Volume per atom, formation energy and density of crystals of space group P3m1

The table below lists the volume per atom, formation energy and density of 13 crystals of space group P3m1, all calculated with PBE+D3(BJ) in GPAW.

| crystal | volume per atom (Å³) | formation energy (eV/atom) | density (g/cm³) |
|---|---|---|---|
| HfReSe2S2 | 20.62 | -0.76 | 7.88 |
| AgAuIBr | 28.67 | -0.20 | 7.41 |
| NbW3SeS7 | 17.96 | -0.96 | 7.30 |
| ReSnSeS3 | 20.20 | -0.20 | 6.58 |
| PtSn2SeS5 | 21.17 | -0.47 | 5.86 |
| ReSn3Se2S6 | 21.24 | -0.22 | 5.81 |
| GaIn3Te4 | 33.65 | -0.27 | 5.70 |
| TiSn2Se3S3 | 22.55 | -0.69 | 5.06 |
| BSbP2 | 16.59 | 0.22 | 4.87 |
| HfTi2SeS5 | 19.73 | -1.45 | 4.80 |
| Li4Ga4Se7S | 19.79 | -0.55 | 4.67 |
| Zr4Se3S5 | 22.61 | -1.56 | 4.66 |
| Ge4SeS7 | 19.71 | -0.34 | 4.17 |

The volume per atom is largest for GaIn3Te4 (33.65 Å³) and smallest for BSbP2 (16.59 Å³). If you sort the crystals by density, the volume per atom jumps around without any clear trend. Density is the mean atomic mass divided by the volume per atom. With mass in u and volume in Å³, multiply by 1.6605 to get g/cm³. A similar density does not guarantee a similar volume per atom. ReSn3Se2S6 and GaIn3Te4 sit at 5.81 g/cm³ and 5.70 g/cm³, yet their volume per atom values are 21.24 Å³ and 33.65 Å³.